Below are elastic constant C44 and longitudinal speed of sound of 18 crystals with the rock-salt structure. They come from SevenNet-0 calculations run in SevenNet 0.13.0.

| crystal | C44 (GPa) | longitudinal speed of sound (km/s) |
|---|---|---|
| ScP | 30.1 | 6.8 |
| ScN | 108.2 | 8.6 |
| KCl | 3.8 | 3.4 |
| BaS | 17.2 | 4.0 |
| SnS | 9.5 | 3.9 |
| CdO | 46.4 | 5.0 |
| AlN | 290.5 | 10.8 |
| CoS | 17.9 | 5.7 |
| MoC | 18.5 | 6.9 |
| GaN | 170.1 | 7.3 |
| NiS | 11.7 | 5.5 |
| NaCl | 11.8 | 4.6 |
| SnTe | 16.1 | 3.6 |
| ZrN | 77.5 | 7.5 |
| InN | 79.7 | 5.6 |
| SnSe | 9.3 | 3.5 |
| PbSe | 10.1 | 2.9 |
| ScAs | 24.9 | 5.0 |

For the elastic constant C44, KCl marks the low end of the table and AlN the high end. Crystals with a higher elastic constant C44 mostly have a higher longitudinal speed of sound as well. The tendency does not hold for CdO and CoS. CdO has a higher elastic constant C44 (46.4 GPa vs. 17.9 GPa). Its longitudinal speed of sound is nonetheless lower (5.0 km/s vs. 5.7 km/s). Averaged over the 5 crystals that contain nitrogen, the elastic constant C44 is 145.2 GPa. The remaining crystals give 17.5 GPa. In the series ScN 108.2 GPa, ScP 30.1 GPa, ScAs 24.9 GPa, one element moves down a group. The elastic constant C44 falls at each step.